Densities of states near the Fermi level across crystals of four elements

The table lists the densities of states near the Fermi level of 14 crystals of four elements, calculated with revTPSS in VASP. Before these calculations, rev-vdW-DF2 relaxes the crystal structures. The mean atomic mass is not a result of the calculations but follows from the formula. The calculations do not establish that all of these crystals can be made. Some of them are purely theoretical.

| crystal | structure | DOS within 0.2 eV of the Fermi level (states/eV per atom) | mean atomic mass (u) |
|---|---|---|---|
| TiAlSb2O6 | Pmm2 | 0.17 | 41.44 |
| ReMoSe2S2 | P-6m2 | 0.40 | 84.04 |
| ScGaGe2Te5 | P3m1 | 0.36 | 99.77 |
| InBAsN | P3m1 | 0.38 | 53.64 |
| TaWTe2Se2 | P-6m2 | 0.56 | 129.66 |
| GaGe2SbTe5 | P3m1 | 0.25 | 108.30 |
| TiMoSnTe6 | Cm | 0.49 | 114.24 |
| Si4Ge4PbC | R3m | 0.23 | 62.21 |
| InBPN | P3m1 | 0.35 | 42.65 |
| InBSbN | P3m1 | 0.30 | 65.35 |
| Si3GeSn2C4 | R3m | 0.18 | 44.23 |
| TaWTe3S | P3m1 | 0.74 | 129.94 |
| ZnWPb2O5 | P3m1 | 0.48 | 82.62 |
| HfCu2SnO4 | Cm | 0.22 | 61.04 |

TaWTe3S has the highest density of states near the Fermi level in the table, 0.74 states/eV per atom, and TiAlSb2O6 the lowest, 0.17 states/eV per atom. A higher mean atomic mass tends to go with a higher density of states near the Fermi level. GaGe2SbTe5 breaks the pattern relative to InBAsN. Its mean atomic mass is higher (108.30 u against 53.64 u), and still its density of states near the Fermi level is lower (0.25 states/eV per atom against 0.38 states/eV per atom). Si4Ge4PbC and InBPN form one more exception. Si4Ge4PbC has the higher mean atomic mass, 62.21 u against 42.65 u, but the density of states near the Fermi level of Si4Ge4PbC, at 0.23 states/eV per atom, is lower than the 0.35 states/eV per atom we find for InBPN. The mean density of states near the Fermi level is 0.59 states/eV per atom for the 3 crystals that contain tungsten and 0.30 states/eV per atom for all others. The density of states near the Fermi level does not change in one direction along InBPN 0.35 states/eV per atom, InBAsN 0.38 states/eV per atom, InBSbN 0.30 states/eV per atom, even though only one element descends its group.